This table holds distance to the site's neighbours and change in volume per atom for 18 mercury-doped crystals. The calculations used PBEsol as implemented in VASP 6.6.1.

| crystal | crystal structure | defect | mean distance to neighbours (Å) | change in volume (%) |
|---|---|---|---|---|
| Ga4In2AsP5 | Cm | Hg-doped, cell of 24 atoms | 2.50 | -0.7 |
| In2CuTe4 | I-4 | Hg-doped, cell of 35 atoms | 2.80 | -0.6 |
| GaIn4As5 | R3m | Hg-doped, cell of 30 atoms | 2.61 | -0.3 |
| InAgAsCl | I2_12_12_1 | Hg-doped, cell of 32 atoms | 2.83 | 0.0 |
| Al2InN3 | P3m1 | Hg-doped, cell of 48 atoms | 2.21 | 0.1 |
| AlCuGeSe4 | I-4 | Hg-doped, cell of 35 atoms | 2.63 | 0.6 |
| Rb2KAlF6 | Fm-3m | Hg-doped, cell of 40 atoms | 2.51 | 0.7 |
| Al2Ga3Sb5 | R3m | Hg-doped, cell of 30 atoms | 2.75 | 0.8 |
| ZnSe | zinc blende | Hg-doped, cell of 54 atoms | 2.61 | 1.0 |
| AlIn2SbAs2 | P3m1 | Hg-doped, cell of 24 atoms | 2.72 | 1.0 |
| AlGaAsP | Pmm2 | Hg-doped, cell of 32 atoms | 2.54 | 1.1 |
| Al2GaP3 | P3m1 | Hg-doped, cell of 24 atoms | 2.50 | 1.5 |
| Cu2ZnSnSe4 | I-42m | Hg-doped, cell of 32 atoms | 2.64 | 2.9 |
| Cu2ZnSnS4 | I-42m | Hg-doped, cell of 32 atoms | 2.52 | 3.4 |
| AlIn2N3 | P3m1 | Hg-doped, cell of 24 atoms | 2.29 | 3.5 |
| B6P5N | Cm | Hg-doped, cell of 48 atoms | 2.19 | 3.5 |
| MgCuSb | half-Heusler | Hg-doped, cell of 24 atoms | 2.84 | 4.0 |
| ZnAl2O4 | spinel | Hg-doped, cell of 28 atoms | 2.22 | 4.9 |

Across the table, the distance to the site's neighbours ranges from 2.19 Å for Hg-doped B6P5N to 2.84 Å for Hg-doped MgCuSb. The change in volume per atom and the distance to the site's neighbours show no clear relation in this table. The mean distance to the site's neighbours is 2.23 Å for the 3 crystals that contain nitrogen and 2.61 Å for the rest.